### Properties of crystals of space group I4/mmm that contain bismuth: lattice parameter a and density of states near the Fermi level

Listed here are 6 crystals of space group I4/mmm that contain bismuth with their lattice parameter a and density of states near the Fermi level. The values were calculated with PBE, using SIESTA.

```
crystal  a (Å)  DOS within 0.2 eV of the Fermi level (states/eV per atom)
Si2Bi2O   5.38                                                       0.36
CsLaBi    5.28                                                       0.64
RbLaBi    5.23                                                       0.65
KLaBi     5.17                                                       0.66
NaLaBi    5.02                                                       0.71
BaLaBi    5.01                                                       1.11
```

Arranged by density of states near the Fermi level, the crystals appear in an order that is the complete reverse of their order by lattice parameter a. At one end of the range stands Si2Bi2O, with a lattice parameter a of 5.38 Å. At the other stands BaLaBi, with 5.01 Å.